## Table of crystals that contain cobalt: degree of spin polarisation near the Fermi level, net spin moment per atom and density of states near the Fermi level

Calculated degree of spin polarisation near the Fermi level, net spin moment per atom and density of states near the Fermi level are given for 8 crystals that contain cobalt. The calculations were done with PBEsol in FLEUR.

\begin{tabular}{lrrrr}
\hline
crystal & structure & degree of spin polarisation (\%) & net moment per atom (μB) & DOS within 0.2 eV of the Fermi level (states/eV per atom) \\
\hline
Fe2CoPt & I4/mmm & 35.6 & 1.771 & 1.04 \\
Co7Ir & Fmmm & 36.7 & 1.421 & 1.43 \\
Co2NiRh & Cmmm & 46.7 & 1.119 & 1.23 \\
CoNi2Pd2 & R3m & 71.7 & 0.740 & 1.33 \\
HfCo2Pt2 & I4/mmm & 47.7 & 0.637 & 0.85 \\
MnCoB2 & Pmn2\_1 & 46.3 & 0.469 & 0.52 \\
LaCo2P2 & I4/mmm & 36.7 & 0.165 & 0.74 \\
AlCo4Ge3 & R3 & 50.8 & 0.123 & 0.70 \\
\hline
\end{tabular}

The density of states near the Fermi level ranges from 0.52 states/eV per atom for MnCoB2 to 1.43 states/eV per atom for Co7Ir. When the crystals are compared, a higher density of states near the Fermi level is usually matched by a larger net spin moment per atom. Against this tendency, the net spin moment per atom of CoNi2Pd2 (0.740 μB) is smaller than that of Fe2CoPt (1.771 μB), although CoNi2Pd2 has a higher density of states near the Fermi level (1.33 states/eV per atom against 1.04 states/eV per atom).